Below are 11 crystals that contain silicon. For each, the Young's modulus, Poisson's ratio and transverse speed of sound are given. The values come from PET-OMat-S calculations in UPET.

| crystal | Young's modulus (GPa) | Poisson's ratio | transverse speed of sound (km/s) |
|---|---|---|---|
| Ni3PdPt2SiGe2 (Pm) | 118.23 | 0.385 | 1.9 |
| W2SiGe (Pmmm) | 157.91 | 0.367 | 2.1 |
| Ni2Pd2SiGe3 (Pm) | 122.13 | 0.344 | 2.4 |
| Co3PtSi4 (Pm) | 217.34 | 0.303 | 3.2 |
| Si3Sn4C (Pmm2) | 81.02 | 0.282 | 2.6 |
| Si3Pb3N8 (P-6) | 131.12 | 0.278 | 2.7 |
| GaCuSiSe4 (Ama2) | 51.48 | 0.255 | 2.1 |
| MgZn3Si2Ge2N8 (P1) | 254.72 | 0.252 | 4.5 |
| SiGeSn2 (P-4m2) | 76.42 | 0.233 | 2.5 |
| TaNbWSi6 (I4mm) | 317.76 | 0.211 | 4.0 |
| SiGe (P6_3mc) | 129.34 | 0.204 | 3.8 |

In most cases a higher Poisson's ratio goes with a lower transverse speed of sound. This is a tendency, not a law. Compare Co3PtSi4 and GaCuSiSe4. The Poisson's ratio of Co3PtSi4 is higher: 0.303 against 0.255. But its transverse speed of sound is higher: 3.2 km/s against 2.1 km/s. The Poisson's ratio is highest for Ni3PdPt2SiGe2, 0.385, and lowest for SiGe, 0.204.